Crystals of three elements: minimum direct gaps

For 13 crystals of three elements I have computed the minimum direct gaps with HSE06, using the unnamed code. The results are collected in the table below. The crystal structures used here had previously been relaxed with PBEsol. The column of mean atomic masses stands apart from the others: its values follow from the composition alone.

```
crystal          structure  mean atomic mass (u)  minimum direct gap (eV)
Pb4Te3Se               R3m                   161                     0.62
Zn3CdO4                 Pm                    47                     1.92
ZrSiO4                C2/m                    31                     6.08
V3In3N8                P-6                    44                     1.70
SiGe5N8                 Cc                    36                     4.32
BaTiO3    cubic perovskite                    47                     3.30
PbTiO3    cubic perovskite                    61                     2.72
HfTi3S8                 Cm                    48                     1.40
Sc4AlN5               I4/m                    28                     2.27
Sc3In2N5              Immm                    43                     2.30
CdSn5O6                 Cm                    67                     1.44
Si6GeSn3               R3m                    60                     0.31
MgRh2O4             spinel                    42                     3.20
```

The largest minimum direct gap in the table belongs to ZrSiO4 and the smallest to Si6GeSn3. Looking down the table, I see that the crystals with a larger minimum direct gap mostly show a lower mean atomic mass.

Consider BaTiO3 and Sc4AlN5. The minimum direct gap is 3.30 eV for BaTiO3 and 2.27 eV for Sc4AlN5, so BaTiO3 has the larger minimum direct gap. Its mean atomic mass, however, is higher: 47 u, as against 28 u. Among the crystals that contain silicon, of which there are 3, the minimum direct gap averages 3.57 eV, while among the rest it averages 2.09 eV.